## Calculated maximum gap near the Fermi level and maximum shift of a host atom for point defects in crystals that contain sulfur

Below are maximum gap near the Fermi level and maximum shift of a host atom of 10 point defects in crystals that contain sulfur. All values come from r2SCAN+D3(BJ) calculations run in the unnamed plane-wave code.

| crystal | crystal structure | defect | max. gap near the Fermi level (eV) | max. shift of a host atom (Å) |
|---|---|---|---|---|
| MoSeS | Pnma | Se-on-S antisite, cell of 24 atoms | 1.0 | 0.0 |
| Sn2SeS3 | P-3m1 | Se-on-Sn antisite (next to 4 S and 2 Se), cell of 36 atoms | 1.5 | 0.0 |
| Mo4TeSe4S3 | Pm | Te-on-Se antisite (site 1 of 4), cell of 24 atoms | 0.7 | 0.1 |
| GaIn3Se3S | P3m1 | In-on-Se antisite (site 3 of 3), cell of 32 atoms | 0.4 | 0.1 |
| RbInS2 | I4/mcm | S vacancy, cell of 31 atoms | 1.8 | 0.2 |
| Al3Ga5Se4S4 | P3m1 | Ga-on-S antisite (site 2 of 4), cell of 48 atoms | 0.2 | 0.3 |
| Zr2SeS3 | P3m1 | S vacancy (site 3 of 3), cell of 53 atoms | 1.2 | 0.3 |
| Sb6Te4Se4S | Cm | S interstitial, cell of 31 atoms | 0.4 | 0.9 |
| Mo2SBr2 | Cmcm | O interstitial, cell of 31 atoms | 1.1 | 1.0 |
| Cu2SO4 | Fddd | S-on-Cu antisite, cell of 28 atoms | 1.4 | 1.1 |

Across these entries the maximum gap near the Fermi level and the maximum shift of a host atom vary without a clear pattern between them.